Below are 19 oxygen vacancies with their outward shift of the neighbours and maximum shift of a host atom, all calculated with SevenNet-0 using SevenNet 0.13.0.

| crystal | crystal structure | defect | mean outward shift of neighbours (Å) | max. shift of a host atom (Å) |
|---|---|---|---|---|
| ZrTi3O8 | C222 | O vacancy (site 1 of 3), cell of 35 atoms | 0.255 | 0.287 |
| Y2SiGeO7 | Cm | O vacancy (site 5 of 5), cell of 32 atoms | −0.241 | 0.242 |
| K2TaNbO6 | P4/mmm | O vacancy (next to 2 Ta), cell of 29 atoms | 0.180 | 0.180 |
| Mg2CdO3 | I4/mmm | O vacancy (next to 1 Cd and 5 Mg), cell of 29 atoms | 0.003 | 0.792 |
| MnSnO3 | R-3 | O vacancy, cell of 39 atoms | 0.043 | 0.248 |
| ZrHfGe2O8 | I-4 | O vacancy (site 1 of 2), cell of 23 atoms | −0.401 | 0.403 |
| MgTi2O5 | Cmcm | O vacancy (next to 2 Mg and 2 Ti), cell of 47 atoms | 0.231 | 0.266 |
| V2MnFeO7 | C2 | O vacancy (site 4 of 4), cell of 32 atoms | 0.282 | 0.698 |
| HfWO5 | C2/m | O vacancy (next to 2 Hf and 1 W), cell of 27 atoms | 0.089 | 0.333 |
| BaSrTi2O6 | P4mm | O vacancy (site 1 of 4), cell of 29 atoms | 0.153 | 0.193 |
| K2SnO3 | Pnma | O vacancy (next to 1 Sn), cell of 23 atoms | −0.190 | 0.251 |
| AlGa3O6 | Cm | O vacancy (site 2 of 6), cell of 29 atoms | −0.086 | 0.276 |
| Ti2MnCdO6 | Pc | O vacancy (site 3 of 6), cell of 39 atoms | 0.138 | 0.572 |
| GeO2 | Pbcn | O vacancy, cell of 23 atoms | −0.035 | 0.497 |
| HfTiPb2O6 | Pmm2 | O vacancy (next to 1 Hf and 1 Ti), cell of 39 atoms | 0.130 | 0.277 |
| YTaO4 | C2/c | O vacancy (3-fold site), cell of 23 atoms | 0.028 | 0.133 |
| Be4TeO7 | F-43m | O vacancy (4-fold site), cell of 47 atoms | 0.296 | 0.296 |
| WO3 | P-1 | O vacancy (site 1 of 12), cell of 31 atoms | 0.100 | 0.297 |
| FeAgC2O6 | R-3 | O vacancy, cell of 29 atoms | 0.473 | 0.540 |

The O vacancy in FeAgC2O6 has the largest outward shift of the neighbours in the table, 0.473 Å. The O vacancy in ZrHfGe2O8 has the smallest outward shift of the neighbours, −0.401 Å. Across this table, maximum shift of a host atom and outward shift of the neighbours vary without a clear connection. Split the table: 3 crystals contain germanium, with a mean outward shift of the neighbours of −0.226 Å. The others average 0.133 Å.